For this part of the work we calculated the densities of states near the Fermi level of 7 crystals that contain ruthenium, using revPBE as implemented in SIESTA, and the results are collected in the table below. Before these calculations, the crystal structures had been relaxed with PBE. Unlike the other columns, the mean atomic mass was not calculated but taken from the formula of each crystal.

| crystal | mean atomic mass (u) | DOS within 0.2 eV of the Fermi level (states/eV per atom) |
|---|---|---|
| Al5Co2Ru3 (P2/m) | 55.6 | 0.66 |
| Co2RuSi6 (Immm) | 43.0 | 0.46 |
| CoNiRuSi6 (P3m1) | 43.0 | 0.37 |
| Sr2HfRuO6 (I4/m) | 55.1 | 0.28 |
| Sr2TiRuO6 (I4/m) | 42.0 | 0.26 |
| Pt3RuSi3Ge (Pm) | 105.4 | 0.22 |
| Ru2B3 (P6_3/mmc) | 46.9 | 0.20 |

The highest density of states near the Fermi level in the table belongs to Al5Co2Ru3 (0.66 states/eV per atom), and the lowest to Ru2B3 (0.20 states/eV per atom). We see no clear relation between the mean atomic mass and the density of states near the Fermi level in this table. Although the mean atomic mass of Al5Co2Ru3 (55.6 u) is very close to that of Sr2HfRuO6 (55.1 u), the two differ clearly in density of states near the Fermi level, with 0.66 states/eV per atom against 0.28 states/eV per atom. On average, the density of states near the Fermi level is 0.50 states/eV per atom among the 3 crystals that contain cobalt, compared with 0.24 states/eV per atom among the rest of the table.